For this numerical experiment the formation energy and volume per atom of 18 crystals that contain tungsten were calculated with PBE+D3(BJ), using VASP, and the results are collected in the following table.

| crystal | formation energy (eV/atom) | volume per atom (Å³) |
|---|---|---|
| TiWSeS3 (P3m1) | −1.00 | 18.375 |
| ReWSe4 (P2_1/m) | −0.36 | 20.206 |
| TiW3Se7S (P3m1) | −0.70 | 19.768 |
| W2Mo2TeSe6S (P3m1) | −0.59 | 19.988 |
| WMo3S8 (Pmm2) | −0.99 | 17.304 |
| WSeS (P-6m2) | −0.74 | 18.588 |
| ReWMo2S8 (Pm) | −0.83 | 17.059 |
| W2SnS6 (P3m1) | −0.61 | 18.785 |
| W2Mo2Te3Se5 (P3m1) | −0.42 | 21.372 |
| ReWMo2S8 (P-6m2) | −0.83 | 17.178 |
| WMo3Se2S6 (Pm) | −0.91 | 17.948 |
| Ta2W2TeSe7 (P3m1) | −0.61 | 21.119 |
| Ta2W2TeSe7 (Pm) | −0.61 | 21.093 |
| ZrNb2WSe8 (Imm2) | −0.82 | 21.542 |
| TaVW2O11 (R3m) | −2.25 | 15.010 |
| HfW3Te3Se5 (Pm) | −0.48 | 22.276 |
| WMo3Te5Se3 (Pm) | −0.30 | 22.667 |
| WMo2SnTe8 (Pm) | −0.07 | 25.448 |

At the upper end of the volume per atom values stands WMo2SnTe8 with 25.448 Å³, and at the lower end stands TaVW2O11 with 15.010 Å³. A general tendency emerges from the data, in that a higher formation energy is usually found in crystals with a larger volume per atom. An exception to the trend appears when ZrNb2WSe8 is compared with W2Mo2TeSe6S. The volume per atom of ZrNb2WSe8, 21.542 Å³, is larger than that of W2Mo2TeSe6S, 19.988 Å³, and still its formation energy is lower, −0.82 eV/atom against −0.59 eV/atom. Splitting the table into the 7 crystals that contain tellurium and the rest, we obtain mean volume per atom values of 21.995 Å³ and 18.342 Å³, respectively.